# On the maximum zone-centre phonon frequency without LO shift, mean nearest-neighbour distance and minimum optical phonon frequency of crystals of space group Fm-3m

The table below lists the maximum zone-centre phonon frequency without LO shift, mean nearest-neighbour distance and minimum optical phonon frequency of 14 crystals of space group Fm-3m. All values were calculated with PET-OMat-S in UPET 0.3.1.

```
crystal    max. phonon at Γ, no LO shift (cm⁻¹)  mean nearest-neighbour distance (Å)  min. optical phonon at Γ (cm⁻¹)
InPd6Sn                                  196.89                                 2.86                               44
K2CoAgF6                                 513.27                                 2.16                              −59
K3LuI6                                   136.89                                 3.30                              −48
Ru3Si                                    228.70                                 2.61                              139
YCd3                                     146.76                                 3.12                               92
Sr2NiWS6                                 431.09                                 2.54                             −135
SrRu2SnO6                                654.01                                 2.15                             −221
Na3Bi                                    147.39                                 3.34                               67
La2TiVO6                                 729.74                                 2.12                             −219
AlFeBi2O6                                760.34                                 2.05                             −257
Au3Pb                                     87.29                                 3.00                               62
InAu6Sn                                  120.88                                 3.01                               24
ScTaGe2S6                                479.01                                 2.61                             −197
MnFeCo6                                  281.85                                 2.50                              107
```

At 139 cm⁻¹, the minimum optical phonon frequency of Ru3Si is the highest in the table. At the other end stands AlFeBi2O6, with −257 cm⁻¹. Where the minimum optical phonon frequency is higher, the maximum zone-centre phonon frequency without LO shift is usually lower. The tendency does not hold for Ru3Si and InAu6Sn. Although the minimum optical phonon frequency is higher for Ru3Si, at 139 cm⁻¹ compared with 24 cm⁻¹, its maximum zone-centre phonon frequency without LO shift of 228.70 cm⁻¹ is higher than the 120.88 cm⁻¹ of InAu6Sn. For the 3 crystals that contain oxygen, the mean minimum optical phonon frequency is −232 cm⁻¹. It is 9 cm⁻¹ for all other crystals. Some frequencies in the table are given as negative values. These values represent imaginary frequencies. They show that the structure is not stable in its present form.